The table below lists the density of states near the Fermi level, Fermi velocity and elastic constant C44 of 7 crystals with the antifluorite structure, calculated with optB86b-vdW in VASP.

```json
[
  {"crystal": "Rh2As", "DOS within 0.2 eV of the Fermi level (states/eV per atom)": 0.36, "mean Fermi velocity (×10⁵ m/s)": 7.737, "C44 (GPa)": 53.10},
  {"crystal": "Rh2Sb", "DOS within 0.2 eV of the Fermi level (states/eV per atom)": 0.43, "mean Fermi velocity (×10⁵ m/s)": 6.917, "C44 (GPa)": 48.16},
  {"crystal": "Ga2Pt", "DOS within 0.2 eV of the Fermi level (states/eV per atom)": 0.41, "mean Fermi velocity (×10⁵ m/s)": 9.969, "C44 (GPa)": 25.36},
  {"crystal": "Co2P", "DOS within 0.2 eV of the Fermi level (states/eV per atom)": 0.53, "mean Fermi velocity (×10⁵ m/s)": 4.861, "C44 (GPa)": 93.05},
  {"crystal": "Al2Ru", "DOS within 0.2 eV of the Fermi level (states/eV per atom)": 0.41, "mean Fermi velocity (×10⁵ m/s)": 7.699, "C44 (GPa)": 40.11},
  {"crystal": "Al2Ni", "DOS within 0.2 eV of the Fermi level (states/eV per atom)": 0.43, "mean Fermi velocity (×10⁵ m/s)": 8.958, "C44 (GPa)": 51.85},
  {"crystal": "Ga2Au", "DOS within 0.2 eV of the Fermi level (states/eV per atom)": 0.32, "mean Fermi velocity (×10⁵ m/s)": 11.188, "C44 (GPa)": 21.14}
]
```

There is a tendency for the elastic constant C44 to be lower where the Fermi velocity is higher. This does not hold for Rh2As and Rh2Sb. The Fermi velocity of Rh2As is higher (7.737 ×10⁵ m/s against 6.917 ×10⁵ m/s), while its elastic constant C44 is higher (53.10 GPa against 48.16 GPa). For elastic constant C44, the extremes are Co2P with 93.05 GPa and Ga2Au with 21.14 GPa.